The table lists band gap and density for 9 crystals of four elements, calculated with r2SCAN in VASP 6.6.1.

| crystal | band gap (eV) | density (g/cm³) |
|---|---|---|
| Al3B2Sb3As2 (R3m) | 0.000 | 4.5 |
| Sr2NbRuO6 (P4/mmm) | 0.000 | 6.1 |
| Ni3RuSi2Ge2 (Pm) | 0.000 | 7.6 |
| TaIr2WO8 (Cmm2) | 0.000 | 10.7 |
| Ge4SnTe2Se3 (I4mm) | 0.379 | 5.8 |
| Al5Ga3Sb7As (P1) | 0.655 | 4.6 |
| NaAsBrN (R3m) | 1.250 | 4.6 |
| MgScNO (P4/mmm) | 1.274 | 3.9 |
| NaCaBO3 (C2/c) | 3.942 | 2.8 |

Crystals with a larger band gap mostly have a lower density. The comparison between Ge4SnTe2Se3 and Al3B2Sb3As2 breaks the pattern. The band gap is 0.379 eV for Ge4SnTe2Se3 and 0.000 eV for Al3B2Sb3As2, but the density of Ge4SnTe2Se3, 5.8 g/cm³, is higher than the 4.5 g/cm³ found for Al3B2Sb3As2. The density spans 2.8 g/cm³ (NaCaBO3) to 10.7 g/cm³ (TaIr2WO8).